The table below lists the elastic constant C33, Young's modulus and elastic constant C13 of 13 crystals of two elements, all calculated with PBE in the unnamed code.

```
crystal,C33 (GPa),Young's modulus (GPa),C13 (GPa)
La2Pb (P6_3/mmc),77.9,44.2,26
SiSn7 (P3m1),79.6,54.8,20
Al5Mo (P6_322),270.9,227.2,57
LaC2 (I4/mmm),342.2,91.3,25
La2Sn (P6_3/mmc),81.7,46.2,28
Cr7Mo6 (R-3m),403.2,215.3,179
Be12Co (I4/mmm),312.7,243.3,32
ZrO2 (I4_1/amd),210.1,111.0,134
Si5Ge (P3m1),179.8,145.9,36
MoO2 (P4_2/mnm),454.9,249.0,176
HfO2 (rutile),450.0,260.4,140
Tl2Te5 (I4/m),33.8,15.5,6
Ge3P4 (P6_3/m),95.2,47.6,34
```

Crystals with a higher Young's modulus tend to have a higher elastic constant C33 as well, though the trend is not strict. This does not hold for Al5Mo and LaC2: the Young's modulus of Al5Mo is higher (227.2 GPa compared with 91.3 GPa), but its elastic constant C33 is lower, 270.9 GPa against 342.2 GPa. The same happens with Be12Co and Cr7Mo6, where Be12Co has a higher Young's modulus of 243.3 GPa against 215.3 GPa for Cr7Mo6 and still ends up with a lower elastic constant C33, 312.7 GPa as opposed to 403.2 GPa. The mean Young's modulus is 230.5 GPa over the 3 crystals that contain molybdenum and 106.0 GPa over the others.